**Computed maximum zone-centre phonon frequency without LO shift, volume per atom and minimum optical phonon frequency of selected crystals that contain silicon**

For 13 crystals that contain silicon, the maximum zone-centre phonon frequency without LO shift, volume per atom and minimum optical phonon frequency were calculated with UPET 0.3.1 at the PET-OMat-S level. The results are given in the table.

| crystal | max. phonon at Γ, no LO shift (cm⁻¹) | volume per atom (Å³) | min. optical phonon at Γ (cm⁻¹) |
|---|---|---|---|
| Ti3Ni3SiGe2 (P-62m) | 365 | 13.67 | 95.3 |
| Ti4PdPt3Si8 (Pm) | 442 | 15.81 | 56.3 |
| BaTaIr6Si4 (P6/mmm) | 520 | 16.60 | -98.3 |
| HfSi5N8 (I-4) | 934 | 10.68 | 86.3 |
| Co3Ni2Si10 (R-3m) | 382 | 12.92 | 64.8 |
| CoSi2 (fluorite) | 342 | 12.81 | 318.5 |
| NbWSi2C4 (P3m1) | 772 | 12.05 | 79.0 |
| Co3Ni5Si3Ge (Pm) | 387 | 11.06 | 112.4 |
| MnAlCoSi (F-43m) | 361 | 11.17 | 240.0 |
| Pt6SiGe2 (P-6) | 350 | 15.58 | -51.8 |
| TaNiSiGe (Pmn2_1) | 338 | 14.84 | 31.8 |
| V3Si (Pm-3n) | 337 | 12.99 | 161.3 |
| NbCoSi2 (P4/mmm) | 390 | 13.38 | -109.6 |

The extremes of the minimum optical phonon frequency are given by CoSi2 with 318.5 cm⁻¹ at the upper end and by NbCoSi2 with -109.6 cm⁻¹ at the lower end. The minimum optical phonon frequency and the volume per atom are found to change in opposite directions in most cases. Not every pair fits. For Ti4PdPt3Si8 the minimum optical phonon frequency is 56.3 cm⁻¹ and the volume per atom is 15.81 Å³. For NbCoSi2 they are -109.6 cm⁻¹ and 13.38 Å³. The volume per atom of Ti4PdPt3Si8 is larger, although its minimum optical phonon frequency is higher. For the tabulated phonon frequencies, a negative sign marks an imaginary value. A structure that shows one or more such values is not stable in its present form.